Using r2SCAN in the unnamed plane-wave code, we calculated the lattice parameter a and band gap of 6 crystals of space group P4/nmm that contain fluorine, which the table below summarizes.

| crystal | a (Å) | band gap (eV) |
|---|---|---|
| SrMnPF | 4.0820 | 0.00 |
| CaCdBiF | 4.3840 | 0.64 |
| CaZnBiF | 4.2235 | 0.48 |
| MnPbPF | 4.0165 | 0.00 |
| SrCuSeF | 4.0502 | 1.75 |
| CaHgBiF | 4.3997 | 0.00 |

In the series CaZnBiF 0.48 eV, CaCdBiF 0.64 eV, CaHgBiF 0.00 eV, the band gap does not change in one direction down the group. Ordering the crystals by band gap does not produce a recognizable trend in the lattice parameter a.